### Calculated bulk modulus, Young's modulus and lattice parameter b of crystals of space group P2_1 that contain oxygen

For 11 crystals of space group P2_1 that contain oxygen, the bulk modulus, Young's modulus and lattice parameter b were calculated with MACE-MPA-0+D3(BJ) using MACE 0.3.16. The results are tabulated below. The calculations gave no information on whether each crystal can actually be made. Some of them exist only on paper.

| crystal | bulk modulus (GPa) | Young's modulus (GPa) | b (Å) |
|---|---|---|---|
| CaLiSnHO4 | 73.02 | 97.97 | 6.83 |
| YNbO4 | 132.71 | 174.13 | 5.23 |
| Hf2AsBrO2 | 127.07 | 115.37 | 5.71 |
| YTaO4 | 156.88 | 204.33 | 5.20 |
| Cd3Te3O10 | 59.14 | 60.01 | 5.48 |
| Cd3S3O10 | 52.31 | 43.75 | 5.24 |
| CaLiGeHO4 | 81.56 | 117.74 | 6.71 |
| SiGeSn2O8 | 213.13 | 300.53 | 4.56 |
| CaLiSiHO4 | 82.14 | 128.49 | 6.63 |
| SiGeN2O | 87.47 | 163.93 | 4.99 |
| Hf2AsClO2 | 124.05 | 120.57 | 5.62 |

Crystals with a higher bulk modulus mostly had a higher Young's modulus as well. An exception appeared between Hf2AsBrO2 and CaLiSiHO4. The bulk modulus was 127.07 GPa for Hf2AsBrO2 and 82.14 GPa for CaLiSiHO4, but the Young's modulus was 115.37 GPa and 128.49 GPa, so the Young's modulus of Hf2AsBrO2 was lower.

Of all entries, SiGeSn2O8 gave the highest bulk modulus (213.13 GPa) and Cd3S3O10 the lowest (52.31 GPa). The series CaLiSiHO4 82.14 GPa, CaLiGeHO4 81.56 GPa, CaLiSnHO4 73.02 GPa differed in one element only, taken down a group, and the bulk modulus dropped at each step.